Computed electron affinity, ionisation energy and minimum direct gap of films with (110) faces

Below are electron affinity, ionisation energy and minimum direct gap for 11 films with (110) faces. Every value comes from HSE06 calculations done in VASP. No relaxation was part of these runs. The structures had already been relaxed with PBEsol.

```
crystal	crystal structure	film	electron affinity (eV)	ionisation energy (eV)	minimum direct gap (eV)
Na3Bi(110)	Fm-3m	5.4 Å	2.757	3.13	0.4
ScPdSb(110)	half-Heusler	8.9 Å	3.463	3.91	0.4
KH(110)	rock salt	11.9 Å	0.843	4.11	3.8
ScAlN2(110)	P4/mmm	12.9 Å	1.902	4.26	2.4
LiH(110)	rock salt	18.3 Å	1.069	5.02	3.9
CdSnAs2(110)	I-42d	8.6 Å	4.103	5.30	1.4
GaAs(110)	zinc blende	4.0 Å	3.385	5.65	2.5
CsI(110)	CsCl type	6.4 Å	1.273	5.68	4.4
NaI(110)	rock salt	9.1 Å	2.122	6.41	4.3
CuCl(110)	zinc blende	5.6 Å	3.519	6.54	3.2
HfTiO4(110)	I4_1md	7.1 Å	4.459	8.69	4.3
```

Set side by side, ionisation energy and minimum direct gap mostly move in the same direction, a higher ionisation energy going with a larger minimum direct gap. Compared with KH(110), CdSnAs2(110) has a higher ionisation energy, 5.30 eV against 4.11 eV, and nevertheless a smaller minimum direct gap, 1.4 eV against 3.8 eV.